We calculate the electron affinity, ionisation energy and mean nearest-neighbour distance of 15 sheets that contain iodine with rev-vdW-DF2, running VASP, and collect the results in this table.

```
crystal            form  electron affinity (eV)  ionisation energy (eV)  mean nearest-neighbour distance (Å)
TlI            3 layers                    3.11                    5.26                                 3.31
PbI2       single layer                    3.98                    6.51                                 3.25
InI            2 layers                    3.21                    4.96                                 3.24
La2GeI2        2 layers                    4.63                    5.01                                 3.16
GeI2           3 layers                    3.97                    5.95                                 3.02
CdI2           2 layers                    4.18                    6.43                                 3.01
ZrI2       single layer                    3.91                    4.36                                 2.93
MnI2           3 layers                    4.63                    5.50                                 2.89
NiPbI4         2 layers                    5.32                    5.83                                 2.86
Na2ReI6        2 layers                    5.35                    6.02                                 2.84
TlAuI4         2 layers                    5.69                    5.96                                 2.81
LiAgReI6   single layer                    5.44                    5.80                                 2.79
Sn2SbS2I3  single layer                    4.51                    5.65                                 2.76
NiI2           2 layers                    5.23                    5.27                                 2.72
GeSnPI     single layer                    4.32                    5.41                                 2.65
```

The table's largest electron affinity belongs to TlAuI4 (5.69 eV), its smallest to TlI (3.11 eV). In most cases, a crystal whose electron affinity is larger has a smaller mean nearest-neighbour distance. The tendency does not hold for NiPbI4 and GeSnPI. Although NiPbI4 has a larger electron affinity (5.32 eV, against 4.32 eV for GeSnPI), its mean nearest-neighbour distance of 2.86 Å is larger than the 2.65 Å of GeSnPI.